# Crystals of space group Cm that contain arsenic: density and volume per atom

The numbers below are calculated, not measured. They give density and volume per atom for 9 crystals of space group Cm that contain arsenic, from LDA runs in SIESTA 5.4.2. The mean atomic mass column comes straight from the formula, not from the calculations.

\begin{tabular}{lrrr}
\hline
crystal & density (g/cm³) & mean atomic mass (u) & volume per atom (Å³) \\
\hline
Ga4Bi2AsP & 6.39 & 100.3 & 26.07 \\
In4As3P & 5.51 & 89.4 & 26.96 \\
AlIn3As4 & 5.27 & 83.9 & 26.43 \\
NbMoAs4 & 7.91 & 81.4 & 17.10 \\
Ga4In2As5P & 5.32 & 76.2 & 23.77 \\
In4AsN3 & 6.63 & 72.0 & 18.04 \\
Ga3AlAs4 & 4.94 & 67.0 & 22.50 \\
Ga4AsN3 & 6.02 & 49.5 & 13.65 \\
Al4AsN3 & 3.65 & 28.1 & 12.79 \\
\hline
\end{tabular}

Volume per atom and mean atomic mass tend to go together. Where the volume per atom is larger, the mean atomic mass is usually higher too. It doesn't hold for every pair. Ga3AlAs4 has a volume per atom of 22.50 Å³ and NbMoAs4 one of 17.10 Å³. Still, the mean atomic mass of Ga3AlAs4 (67.0 u) is lower than that of NbMoAs4 (81.4 u). In Al4AsN3 12.79 Å³, Ga4AsN3 13.65 Å³, In4AsN3 18.04 Å³, one element is replaced by the next one down its group. Each step raises the volume per atom.